Computed values for films that contain phosphorus: surface energy and band gap

Here we turn to 11 films that contain phosphorus, whose surface energy and band gap were calculated with r2SCAN+D3(BJ)-ATM. All calculations were made in the unnamed code, and the table below sets out the results.

| crystal | crystal structure | film | surface energy (J/m²) | band gap (eV) |
|---|---|---|---|---|
| Ga2SbP(11-20) | R3m | 8.3 Å | 0.7 | 1.148 |
| La5As4P(010) | Immm | 6.1 Å | 0.7 | 0.344 |
| InP(11-20) | wurtzite | 8.4 Å | 0.7 | 1.882 |
| In4AsP3(11-20) | P3m1 | 6.3 Å | 0.8 | 1.491 |
| BaNaP(10-10) | P-62m | 6.8 Å | 0.8 | 0.813 |
| Sr2ZnAsP(110) | Cmc2_1 | 4.1 Å | 0.8 | 1.357 |
| Al6As5P(10-10) | P31m | 12.1 Å | 0.9 | 2.009 |
| ZnAlPS(11-20) | R3m | 17.2 Å | 0.9 | 2.230 |
| SrCaZn4P4(010) | C2/m | 6.0 Å | 1.0 | 1.069 |
| RuPSe(010) | P2_1/c | 8.9 Å | 1.5 | 0.000 |
| BP(11-20) | R-3m | 6.4 Å | 2.3 | 0.592 |

Of all the crystals in the table, ZnAlPS(11-20) has the largest band gap, 2.230 eV, and RuPSe(010) the smallest, 0.000 eV. Between the band gap and the surface energy no clear relation can be seen in this table.